Table of density of states near the Fermi level and Fermi velocity for elemental crystals

This table gives density of states near the Fermi level and Fermi velocity for 8 elemental crystals. They were computed in FLEUR MaX-R8.1 at the PBEsol+SOC level. The crystal structures were relaxed beforehand with r2SCAN.

| crystal | structure | DOS within 0.2 eV of the Fermi level (states/eV per atom) | mean Fermi velocity (×10⁵ m/s) |
|---|---|---|---|
| Ta | bcc | 1.418 | 5.707 |
| Se | Pm-3m | 0.506 | 15.188 |
| Bi | Pm-3m | 0.594 | 12.080 |
| Te | Pm-3m | 0.577 | 14.183 |
| Zr | P6/mmm | 1.018 | 3.213 |
| As | Pm-3m | 0.427 | 16.133 |
| Sb | Pm-3m | 0.513 | 15.009 |
| Al | fcc | 0.390 | 14.849 |

The Fermi velocity and the density of states near the Fermi level tend to move in opposite directions: a higher Fermi velocity usually goes with a lower density of states near the Fermi level. Compare Se and Al: the Fermi velocity is 15.188 ×10⁵ m/s for Se and 14.849 ×10⁵ m/s for Al, while the density of states near the Fermi level is 0.506 states/eV per atom and 0.390 states/eV per atom. So the crystal with the higher Fermi velocity here has the higher density of states near the Fermi level. The density of states near the Fermi level is highest for Ta (1.418 states/eV per atom) and lowest for Al (0.390 states/eV per atom).